## Table: band gap and mean nearest-neighbour distance of crystals of space group Immm that contain germanium

For 11 crystals of space group Immm that contain germanium, we calculated the band gap and mean nearest-neighbour distance with r2SCAN, using the unnamed code. The results are collected in the following table. The mean atomic mass is taken from the formula of each crystal rather than from the calculations.

```json
[
  {"crystal": "TiGe2", "band gap (eV)": 0.00, "mean nearest-neighbour distance (Å)": 2.7469, "mean atomic mass (u)": 64},
  {"crystal": "LiGe", "band gap (eV)": 0.00, "mean nearest-neighbour distance (Å)": 2.4498, "mean atomic mass (u)": 40},
  {"crystal": "Ga2Co3Ge2", "band gap (eV)": 0.00, "mean nearest-neighbour distance (Å)": 2.3801, "mean atomic mass (u)": 66},
  {"crystal": "V3GeS8", "band gap (eV)": 0.00, "mean nearest-neighbour distance (Å)": 2.3270, "mean atomic mass (u)": 40},
  {"crystal": "Zr2GeO6", "band gap (eV)": 1.27, "mean nearest-neighbour distance (Å)": 2.0986, "mean atomic mass (u)": 39},
  {"crystal": "GeSn3O8", "band gap (eV)": 1.77, "mean nearest-neighbour distance (Å)": 1.9616, "mean atomic mass (u)": 46},
  {"crystal": "Ti2GeSnO8", "band gap (eV)": 2.02, "mean nearest-neighbour distance (Å)": 1.9258, "mean atomic mass (u)": 35},
  {"crystal": "Ge3SnO8", "band gap (eV)": 2.10, "mean nearest-neighbour distance (Å)": 1.8979, "mean atomic mass (u)": 39},
  {"crystal": "TiGe3O8", "band gap (eV)": 2.20, "mean nearest-neighbour distance (Å)": 1.8870, "mean atomic mass (u)": 33},
  {"crystal": "Ti2SiGeO8", "band gap (eV)": 1.62, "mean nearest-neighbour distance (Å)": 1.8421, "mean atomic mass (u)": 27},
  {"crystal": "Si3GeO8", "band gap (eV)": 4.85, "mean nearest-neighbour distance (Å)": 1.7730, "mean atomic mass (u)": 24}
]
```

- The band gap and the mean nearest-neighbour distance tend to move in opposite directions: where the band gap is larger, the mean nearest-neighbour distance is usually smaller.
- An exception: Ti2GeSnO8 has a band gap of 2.02 eV and Ti2SiGeO8 one of 1.62 eV, so the band gap of Ti2GeSnO8 is larger. Even so, the mean nearest-neighbour distance of Ti2GeSnO8 (1.9258 Å) is larger than that of Ti2SiGeO8 (1.8421 Å).
- If you take only the 7 crystals that contain oxygen, the mean band gap is 2.26 eV, compared with 0.00 eV for the rest.